## Computed maximum shift of a host atom and outward shift of the neighbours, molybdenum vacancies

The maximum shift of a host atom and outward shift of the neighbours shown here were calculated for 8 molybdenum vacancies with the unnamed code at the r2SCAN level.

```
crystal,crystal structure,defect,max. shift of a host atom (Å),mean outward shift of neighbours (Å)
WMo8,I4/mmm,"Mo vacancy (next to 8 Mo), cell of 26 atoms",0.019,0.0
MoN,P6_3/mmc,"Mo vacancy (site 1 of 2), cell of 31 atoms",0.188,0.1
TiMo8,I4/mmm,"Mo vacancy (next to 6 Mo and 2 Ti), cell of 26 atoms",0.084,0.0
TaMoN2,P-3m1,"Mo vacancy (site 1 of 2), cell of 31 atoms",0.153,0.0
Ta4WMo5,P4/mmm,"Mo vacancy (site 1 of 3), cell of 39 atoms",0.025,0.0
W7Mo,C2/m,"Mo vacancy, cell of 31 atoms",0.033,0.0
BaMo6S8,R-3,"Mo vacancy, cell of 29 atoms",0.152,0.0
Ba2MoO4,I4/mmm,"Mo vacancy, cell of 34 atoms",0.406,0.2
```

Crystals with larger outward shifts of the neighbours mostly have larger maximum shifts of a host atom as well. Splitting the table by whether the crystals contain tungsten gives a mean maximum shift of a host atom of 0.026 Å for those 3 and 0.197 Å for the others. The Mo vacancy in Ba2MoO4 has the largest maximum shift of a host atom in the table (0.406 Å), and the Mo vacancy in WMo8 has the smallest maximum shift of a host atom (0.019 Å).